The table below lists volume per atom, elastic constant C33, elastic constant C13 and elastic constant C11 for 9 crystals of three elements. All values were calculated with rigid-ion Morse in LAMMPS 22 Jul 2025.

| crystal | structure | volume per atom (Å³) | C33 (GPa) | C13 (GPa) | C11 (GPa) |
|---|---|---|---|---|---|
| ZrTiO4 | R-3m | 10.5 | 344 | 222.07 | 388 |
| CaZn5O6 | P31m | 12.5 | 147 | 111.58 | 183 |
| MgZn4O5 | R3m | 11.7 | 234 | 100.37 | 216 |
| Sc2ZnO4 | R3m | 12.4 | 226 | 91.11 | 277 |
| GdScO3 | P-3m1 | 13.1 | 116 | 89.48 | 181 |
| SrCa3O4 | R-3m | 14.4 | 163 | 79.86 | 180 |
| SrZnO2 | P4/mmm | 13.9 | 188 | 44.04 | 160 |
| BaCaO2 | P-6m2 | 16.9 | 206 | 41.95 | 110 |
| Sr4CaO5 | I4/m | 16.3 | 182 | 31.17 | 168 |

For volume per atom, BaCaO2 is at the top with 16.9 Å³. ZrTiO4 is at the bottom with 10.5 Å³. Elastic constant C11 and volume per atom mostly move in opposite directions. Where the elastic constant C11 is higher, the volume per atom is usually smaller.

Against this, Sc2ZnO4 has a higher elastic constant C11 than MgZn4O5 (277 GPa against 216 GPa). Its volume per atom, 12.4 Å³, is larger than that of MgZn4O5, 11.7 Å³. The mean volume per atom is 15.0 Å³ for the 4 crystals that contain calcium. It is 12.3 Å³ for all others.